The table lists change in volume per atom and distance to the site's neighbours for 7 gallium-doped crystals. All values were calculated with optPBE-vdW in VASP 6.6.1.

```json
[
  {"crystal": "Al6C3N2", "crystal structure": "R-3m", "defect": "Ga-doped, cell of 44 atoms", "change in volume (%)": 0.330, "mean distance to neighbours (Å)": 1.95},
  {"crystal": "Ni3Pb2S2", "crystal structure": "R-3m", "defect": "Ga-doped, cell of 28 atoms", "change in volume (%)": 2.252, "mean distance to neighbours (Å)": 2.43},
  {"crystal": "Cu2ZnSnSe4", "crystal structure": "I-42m", "defect": "Ga-doped, cell of 40 atoms", "change in volume (%)": 1.876, "mean distance to neighbours (Å)": 2.50},
  {"crystal": "CuAgHgGeTe4", "crystal structure": "I-4", "defect": "Ga-doped, cell of 32 atoms", "change in volume (%)": -0.351, "mean distance to neighbours (Å)": 2.68},
  {"crystal": "Ti", "crystal structure": "hcp", "defect": "Ga-doped, cell of 36 atoms", "change in volume (%)": -0.501, "mean distance to neighbours (Å)": 2.87},
  {"crystal": "Ti3In", "crystal structure": "P6_3/mmc", "defect": "Ga-doped, cell of 24 atoms", "change in volume (%)": -1.675, "mean distance to neighbours (Å)": 2.88},
  {"crystal": "In3Te4", "crystal structure": "R-3m", "defect": "Ga-doped, cell of 28 atoms", "change in volume (%)": -1.067, "mean distance to neighbours (Å)": 3.03}
]
```

On the whole, distance to the site's neighbours runs against change in volume per atom: where the change in volume per atom is larger, the distance to the site's neighbours tends to be smaller. Compare Ga-doped Ni3Pb2S2 with Ga-doped Al6C3N2. Ga-doped Ni3Pb2S2 has the larger change in volume per atom, 2.252 % against 0.330 %, and still its distance to the site's neighbours of 2.43 Å is larger than the 1.95 Å of Ga-doped Al6C3N2. Ga-doped In3Te4 and Ga-doped Al6C3N2 mark the two ends of the range in distance to the site's neighbours, with 3.03 Å and 1.95 Å.